### Results for crystals of four elements: formation energy, Young's modulus and bulk modulus

Below are 12 crystals of four elements with their formation energy, Young's modulus and bulk modulus, each calculated in UPET using PET-OMat-S.

\begin{tabular}{lrrrr}
\hline
crystal & structure & formation energy (eV/atom) & Young's modulus (GPa) & bulk modulus (GPa) \\
\hline
CdHgTeS & P2 & -0.260 & 34.1 & 28.11 \\
Zr3CrMo4N8 & P3m1 & -0.763 & 362.0 & 263.27 \\
Fe2Ni4PdPt & Amm2 & -0.105 & 212.0 & 166.10 \\
NbCoNiIr & Pmmm & -0.343 & 319.8 & 234.03 \\
V2SnPbH2 & Pmm2 & 0.139 & 96.1 & 79.23 \\
Fe2CoNi2Pt3 & Fmm2 & -0.098 & 211.5 & 184.27 \\
Ta2Nb2C3N & P3m1 & -0.662 & 356.9 & 289.53 \\
HfTaNb2N4 & P3m1 & -1.247 & 418.5 & 314.35 \\
In2CuAgSe4 & Ama2 & -0.393 & 41.6 & 46.73 \\
K2NaAlAs2 & Ibam & -0.571 & 35.1 & 21.18 \\
K2BiSbS4 & C2/m & -0.744 & 57.3 & 38.55 \\
Al3Ga2Sb2As3 & Cm & -0.303 & 86.2 & 56.36 \\
\hline
\end{tabular}

Of all entries, HfTaNb2N4 has the highest Young's modulus, 418.5 GPa, and CdHgTeS the lowest, 34.1 GPa. Across the table, Young's moduli and bulk moduli mostly rise together. Exceptions exist, among them Zr3CrMo4N8 and Ta2Nb2C3N. The Young's modulus of Zr3CrMo4N8 is higher (362.0 GPa versus 356.9 GPa), while its bulk modulus is lower (263.27 GPa versus 289.53 GPa). Averaged over the 3 crystals that contain nitrogen, the Young's modulus is 379.1 GPa. The others average 121.5 GPa.